## A table of crystals that contain chromium and their volume per atom and transverse speed of sound

We calculated the volume per atom and transverse speed of sound for 11 crystals that contain chromium with PET-OMat-S in UPET, and the results are listed below. Unlike the other columns, the mean atomic mass is not calculated from the crystal structure but from the formula alone.

| crystal | structure | volume per atom (Å³) | mean atomic mass (u) | transverse speed of sound (km/s) |
|---|---|---|---|---|
| VCr3C4 | Pmmm | 8.57 | 31.87 | 5.4 |
| Li4Cr3NiO8 | R-3m | 9.05 | 23.15 | 3.7 |
| Ti3CrAlN5 | Cm | 9.18 | 29.26 | 5.3 |
| Cr3W2N5 | P-6m2 | 9.27 | 59.37 | 3.5 |
| Mg2CrMoN4 | P-3m1 | 9.27 | 31.57 | 5.6 |
| Cr6AlSiC4 | P-6m2 | 10.10 | 34.59 | 4.5 |
| ZrCrN2 | P4/mmm | 10.90 | 42.81 | 4.4 |
| TaNbCrMoC2 | P3m1 | 12.68 | 74.30 | 3.3 |
| TiCr2Mo | Heusler | 13.67 | 61.95 | 2.7 |
| MnCrSe2 | P-3m1 | 18.87 | 66.22 | 2.2 |
| LaMnCrGe2 | I-4m2 | 18.91 | 78.22 | 2.8 |

- Of all the crystals in the table, Mg2CrMoN4 has the highest transverse speed of sound, 5.6 km/s, and MnCrSe2 has the lowest, 2.2 km/s.
- Crystals with a larger volume per atom mostly have a lower transverse speed of sound.
- Mg2CrMoN4 and Li4Cr3NiO8 go against this. With 9.27 Å³, Mg2CrMoN4 has the larger volume per atom (for Li4Cr3NiO8 it is 9.05 Å³), but the transverse speed of sound of Mg2CrMoN4, 5.6 km/s, is higher than that of Li4Cr3NiO8, 3.7 km/s.
- Likewise, ZrCrN2 has a larger volume per atom than Cr3W2N5 (10.90 Å³ and 9.27 Å³), and still its transverse speed of sound (4.4 km/s) is higher than that of Cr3W2N5 (3.5 km/s).
- The crystals that contain nitrogen, 4 in all, have a mean transverse speed of sound of 4.7 km/s, while the other crystals have a mean of 3.5 km/s.
- The volume per atom is almost equal for Li4Cr3NiO8 (9.05 Å³) and Ti3CrAlN5 (9.18 Å³). Their transverse speed of sound, however, differs clearly, with 3.7 km/s for Li4Cr3NiO8 and 5.3 km/s for Ti3CrAlN5.